**Calculated band gap and Poisson's ratio of crystals that contain zinc**

Table 1 gives calculated values of band gap and Poisson's ratio for 7 crystals that contain zinc. The calculations used PBEsol and were run in VASP 6.6.1.

| crystal | band gap (eV) | Poisson's ratio |
|---|---|---|
| Zn2AgAu (Heusler) | 0.000 | 0.405 |
| ZnCd3Se4 (Pm) | 0.589 | 0.358 |
| ZnCdSnO4 (Pmma) | 0.476 | 0.346 |
| Mg2ZnCdTe4 (P-4m2) | 1.450 | 0.343 |
| MgTiZnSnO6 (R3) | 2.739 | 0.327 |
| ZnAl4CdO8 (F-43m) | 3.197 | 0.315 |
| ZnAl2O4 (spinel) | 3.966 | 0.282 |

The data show a tendency for the band gap and the Poisson's ratio to move in opposite directions. A crystal with a larger band gap mostly has a lower Poisson's ratio. One exception concerns ZnCd3Se4 and ZnCdSnO4. Of the two, ZnCd3Se4 has the larger band gap, at 0.589 eV compared with 0.476 eV. Its Poisson's ratio of 0.358 is nevertheless higher than the 0.346 found for ZnCdSnO4. The 4 crystals that contain oxygen have a mean Poisson's ratio of 0.318. The remaining crystals average 0.369. Of the crystals listed, Zn2AgAu has the highest Poisson's ratio, at 0.405. The lowest Poisson's ratio belongs to ZnAl2O4, at 0.282. The band gaps reported here come from PBEsol. They are usually smaller than measured values.